## Distance to the site's neighbours and change in volume per atom of point defects in crystals that contain germanium

Below you'll find 13 point defects in crystals that contain germanium with their distance to the site's neighbours and change in volume per atom. These are calculated values. The method was GFN1-xTB, run in tblite.

| crystal | crystal structure | defect | mean distance to neighbours (Å) | change in volume (%) |
|---|---|---|---|---|
| Si3Ge4Sn | Amm2 | 6.25% Bi, −2.4% biaxial strain in the (010) plane | 2.687 | 1.76 |
| Si7Ge5 | Cm | Ga-doped, cell of 24 atoms | 2.504 | 1.06 |
| SiGe5Sn2 | P3m1 | 20% Ga | 2.560 | 0.97 |
| SiGe2 | C2/m | Sb-doped, cell of 24 atoms | 2.661 | 0.75 |
| Si2Ge | P-3m1 | Ga-doped, −1.2% biaxial strain in the (0001) plane, cell of 54 atoms | 2.480 | 0.34 |
| GeSn | zinc blende | 6.25% P | 2.602 | -0.14 |
| Ge11Sn5 | Pmm2 | 9.09% As | 2.575 | -0.20 |
| SiGe2Sn | P3m1 | 25% As, +2% biaxial strain in the (0001) plane | 2.598 | -0.24 |
| SiGe | Pmna | 12.5% P, −3% biaxial strain in the (001) plane | 2.437 | -0.61 |
| Ge5Sn3 | P3m1 | In-doped, cell of 32 atoms | 2.668 | -0.66 |
| Si4Ge7Sn3 | Cm | 14.3% As | 2.507 | -1.28 |
| Si2GeSn | P-4m2 | Sb-doped, cell of 32 atoms | 2.759 | -2.94 |
| SiGe7 | Amm2 | B-doped, cell of 32 atoms | 2.227 | -3.12 |

The largest distance to the site's neighbours belongs to Sb-doped Si2GeSn, with 2.759 Å. The smallest belongs to B-doped SiGe7, with 2.227 Å. Sorting by distance to the site's neighbours doesn't bring the change in volume per atom into any clear order.